# Calculated density of states near the Fermi level, phonon-limited resistivity at 300 K and electron–phonon coupling constant of crystals of the CsCl type

For this entry we calculated the density of states near the Fermi level, phonon-limited resistivity at 300 K and electron–phonon coupling constant of 12 crystals of the CsCl type, using PBEsol as implemented in ABINIT.

```
crystal,DOS within 0.2 eV of the Fermi level (states/eV per atom),resistivity from phonons at 300 K (μΩ cm),electron–phonon coupling λ
AlNi,0.4,5,0.254
ReW,0.9,22,1.479
NaSr,0.8,7,0.128
GaCo,0.6,8,0.137
ScRu,0.9,8,0.446
HfOs,0.2,4,0.086
TaMo,0.6,4,0.251
MgSc,1.2,26,0.328
TiRu,0.3,5,0.138
TiOs,0.2,4,0.096
SrCd,0.7,20,0.332
CaPd,0.4,8,0.138
```

Where the phonon-limited resistivity at 300 K is higher, the density of states near the Fermi level is usually higher too. An exception to watch for is TiRu. Its phonon-limited resistivity at 300 K of 5 μΩ cm is above the 4 μΩ cm of TaMo, and still its density of states near the Fermi level (0.3 states/eV per atom) is lower than that of TaMo (0.6 states/eV per atom). Another case is GaCo against NaSr. With 8 μΩ cm, GaCo has a higher phonon-limited resistivity at 300 K than NaSr with 7 μΩ cm, and still the density of states near the Fermi level of GaCo, 0.6 states/eV per atom, is lower than that of NaSr, 0.8 states/eV per atom.